Maximum shift of a host atom, density of states near the Fermi level and defect formation energy in point defects in crystals that contain ruthenium

The table lists maximum shift of a host atom, density of states near the Fermi level and defect formation energy for 8 point defects in crystals that contain ruthenium. All values were calculated with r2SCAN+SOC in the unnamed code.

| crystal | crystal structure | defect | max. shift of a host atom (Å) | DOS within 0.4 eV of the Fermi level (states/eV per atom) | defect formation energy (eV) |
|---|---|---|---|---|---|
| Al3Rh2Ru | P4/mmm | H interstitial, cell of 25 atoms | 0.112 | 0.2 | 0.5 |
| V15Ru | Pm-3m | V vacancy (site 2 of 4), cell of 31 atoms | 0.103 | 1.3 | 2.2 |
| Al3Ru4Mo | I4/mmm | Ru-on-Mo antisite, cell of 32 atoms | 0.012 | 0.5 | 1.6 |
| Nb3Ru | P4/mmm | Ru vacancy, cell of 31 atoms | 0.051 | 0.7 | 3.6 |
| Sc3AuRu2 | P4/mmm | C interstitial, cell of 25 atoms | 0.190 | 0.4 | 0.5 |
| LiZn2Ru | Heusler | Ru-on-Li antisite, cell of 32 atoms | 0.040 | 0.6 | 0.7 |
| Al4Co2CuRu | I4/mmm | Ru vacancy, cell of 31 atoms | 0.034 | 0.4 | 1.6 |
| AlRu | CsCl type | Al vacancy, cell of 31 atoms | 0.076 | 0.8 | 4.7 |

Density of states near the Fermi level and defect formation energy tend to rise together. A higher density of states near the Fermi level usually comes with a higher defect formation energy. The tendency does not always hold. For the Ru-on-Li antisite in LiZn2Ru, the density of states near the Fermi level is higher than for the Ru vacancy in Al4Co2CuRu (0.6 states/eV per atom against 0.4 states/eV per atom), and still its defect formation energy is lower (0.7 eV against 1.6 eV). 1.3 states/eV per atom for the V vacancy in V15Ru is the highest density of states near the Fermi level listed. The lowest is 0.2 states/eV per atom, for the H interstitial in Al3Rh2Ru.

Energies are for neutral defects, with atoms taken from or given to the pure elements.